Computed density of states near the Fermi level, formation energy and mean nearest-neighbour distance of crystals that contain indium

For 9 crystals that contain indium, the density of states near the Fermi level, formation energy and mean nearest-neighbour distance were computed with VASP using LDA. The values are collected in the table below.

```
crystal     structure  DOS within 0.2 eV of the Fermi level (states/eV per atom)  formation energy (eV/atom)  mean nearest-neighbour distance (Å)
InN           WC type                                                       0.17                       0.345                                 2.34
In2SbN           P3m1                                                       0.39                       0.212                                 2.32
In2AsN           P3m1                                                       0.19                       0.042                                 2.27
InNi2Cu        P4/mmm                                                       0.33                      -0.105                                 2.57
In2Ni6C         Fm-3m                                                       0.64                      -0.186                                 2.05
LiInAuSn        F-43m                                                       0.44                      -0.254                                 2.93
La2GaInAg4       R-3m                                                       0.37                      -0.320                                 2.99
Zr3Ga3In2       P-6m2                                                       0.60                      -0.334                                 2.86
La2Al3In         Pmm2                                                       0.54                      -0.484                                 2.86
```

- Of the crystals listed, InN has the highest formation energy, at 0.345 eV/atom, and La2Al3In the lowest, at -0.484 eV/atom.
- The table shows a general tendency for the density of states near the Fermi level to decrease with increasing formation energy, even if individual crystals depart from it.
- A comparison of In2SbN with InNi2Cu runs the other way. With 0.212 eV/atom against -0.105 eV/atom, the formation energy of In2SbN is higher, while its density of states near the Fermi level, 0.39 states/eV per atom against 0.33 states/eV per atom, is higher.
- In the case of In2Ni6C and La2GaInAg4, the trend fails as well. With -0.186 eV/atom, the formation energy of In2Ni6C is higher than that of La2GaInAg4 (-0.320 eV/atom), whereas the density of states near the Fermi level of In2Ni6C, at 0.64 states/eV per atom, is higher than the 0.37 states/eV per atom of La2GaInAg4.
- Taken together, the 3 crystals that contain nitrogen reach a mean formation energy of 0.200 eV/atom. For the remaining crystals the mean is -0.281 eV/atom.